Mean nearest-neighbour distance and electron affinity of single layers that contain sulfur

The table below lists the mean nearest-neighbour distance and electron affinity of 7 single layers that contain sulfur, as calculated with WC in SIESTA.

```
crystal	mean nearest-neighbour distance (Å)	electron affinity (eV)
Ga2SeS	2.40	3.6
ZrHfSe2S2	2.58	5.3
Pt2SnS6	2.42	4.5
Ga4TeSeS2	2.42	3.7
TiSn2S6	2.51	5.8
BiSb5S9	2.72	5.2
Ga2TeS	2.45	3.7
```

Of the crystals listed, BiSb5S9 has the largest mean nearest-neighbour distance, 2.72 Å, and Ga2SeS the smallest, 2.40 Å. As the mean nearest-neighbour distance increases, the electron affinity mostly increases too. Compare BiSb5S9 with TiSn2S6. The mean nearest-neighbour distance is larger for BiSb5S9 (2.72 Å, against 2.51 Å), while the electron affinity of BiSb5S9 is smaller (5.2 eV, against 5.8 eV).